**Crystals of space group P-3m1 that contain tellurium: density and lattice parameter a**

Values of density and lattice parameter a for 7 crystals of space group P-3m1 that contain tellurium. They were calculated in VASP 6.6.1 with revTPSS.

| crystal | density (g/cm³) | a (Å) |
|---|---|---|
| Pb3Te2Se | 8.2 | 4.5061 |
| Pb3Te2S | 8.0 | 4.4606 |
| Cd3Te2Se | 7.1 | 4.1670 |
| Sn3Te2Se | 6.4 | 4.3973 |
| Sn3Te2S | 6.2 | 4.3579 |
| LiTiTe2 | 5.6 | 3.9169 |
| Mg3TeO2 | 4.5 | 3.3450 |

A larger lattice parameter a mostly goes with a higher density in this table. An example that breaks the trend is Sn3Te2Se, whose lattice parameter a of 4.3973 Å is larger than the 4.1670 Å of Cd3Te2Se, but whose density of 6.4 g/cm³ is lower than the 7.1 g/cm³ of Cd3Te2Se. Lattice parameter a ranges from 3.3450 Å for Mg3TeO2 to 4.5061 Å for Pb3Te2Se.